Below are the mean nearest-neighbour distance, minimum direct gap and effective electron mass of 18 crystals of space group P-1. They come from r2SCAN calculations in VASP 6.6.1.

| crystal | mean nearest-neighbour distance (Å) | minimum direct gap (eV) | electron mass (mₑ) |
|---|---|---|---|
| Li2W2O7 | 1.83 | 4.0 | 3.56 |
| ZrHfSiGeO8 | 1.87 | 2.1 | 0.45 |
| MgGe2O5 | 1.82 | 3.5 | 0.33 |
| ZnGe2O5 | 1.82 | 2.9 | 0.28 |
| V2GaBiO8 | 1.81 | 2.2 | 2.31 |
| HfSiGePbO8 | 1.87 | 1.8 | 0.37 |
| Ba4ZrHf3S12 | 2.65 | 1.5 | 0.32 |
| ScV2GaO8 | 1.81 | 2.5 | 2.65 |
| V2GaInO8 | 1.82 | 2.3 | 2.66 |
| CsP2H5O8 | 1.32 | 6.4 | 0.50 |
| Rb4SiO4 | 2.14 | 3.3 | 0.45 |
| ZnH2SO5 | 1.38 | 5.2 | 0.49 |
| NaP3H2O9 | 1.45 | 6.5 | 0.57 |
| Si2GeSnO8 | 1.81 | 3.3 | 0.34 |
| Li3InMo2As2O14 | 1.79 | 3.3 | 3.72 |
| Ca4HfN4 | 2.23 | 1.7 | 0.42 |
| Al2SiO5 | 1.72 | 6.8 | 0.42 |
| SiGe2SnO8 | 1.84 | 2.6 | 0.28 |

Al2SiO5 has the largest minimum direct gap, 6.8 eV. Ba4ZrHf3S12 has the smallest minimum direct gap, 1.5 eV. Crystals with a larger minimum direct gap tend to have a smaller mean nearest-neighbour distance.

An exception is Rb4SiO4. Its minimum direct gap of 3.3 eV is larger than the 2.2 eV of V2GaBiO8. Its mean nearest-neighbour distance of 2.14 Å is larger than the 1.81 Å of V2GaBiO8. The 3 crystals that contain hydrogen have a mean minimum direct gap of 6.0 eV. The others have a mean of 2.9 eV.